**Calculated maximum atomic spin moment and gap between filled and empty levels of point defects in crystals that contain zirconium**

Calculated values of maximum atomic spin moment and gap between filled and empty levels are given for 10 point defects in crystals that contain zirconium. All calculations were carried out in GPAW at the r2SCAN level.

\begin{tabular}{lrrrr}
\hline
crystal & crystal structure & defect & max. spin moment of an atom (μB) & gap between filled and empty levels (eV) \\
\hline
ZrO2 & P4\_2/nmc & Zr vacancy, cell of 23 atoms & 0.49 & 1.045 \\
ZrGeO4 & I4\_1/a & Ta-doped, cell of 24 atoms & 0.74 & 0.728 \\
Zr2HfTiO8 & I-4 & Sb-doped, cell of 48 atoms & 0.22 & 0.415 \\
Zr3HfO8 & Amm2 & Nb-doped, cell of 24 atoms & 0.74 & 0.361 \\
ZrHf3O8 & P-4m2 & 16.7\% Ta & 0.71 & 0.353 \\
Zr3Si3N8 & R3 & Ge-doped, cell of 28 atoms & 0.10 & 0.258 \\
ZrHfO4 & P-4m2 & 25\% F & 0.60 & 0.130 \\
Zr3TiO8 & I-42m & Zr vacancy (8-fold site), cell of 23 atoms & 0.46 & 0.036 \\
Ba3ZrTi2O9 & Amm2 & Ba vacancy (site 1 of 2), cell of 29 atoms & 0.16 & 0.000 \\
ZrTiPb2O6 & Pmm2 & 16.7\% F & 0.78 & 0.000 \\
\hline
\end{tabular}

The 4 crystals that contain titanium have a mean gap between filled and empty levels of 0.113 eV, against 0.479 eV for the rest. When the gap between filled and empty levels is compared with the maximum atomic spin moment across the table, no systematic trend emerges.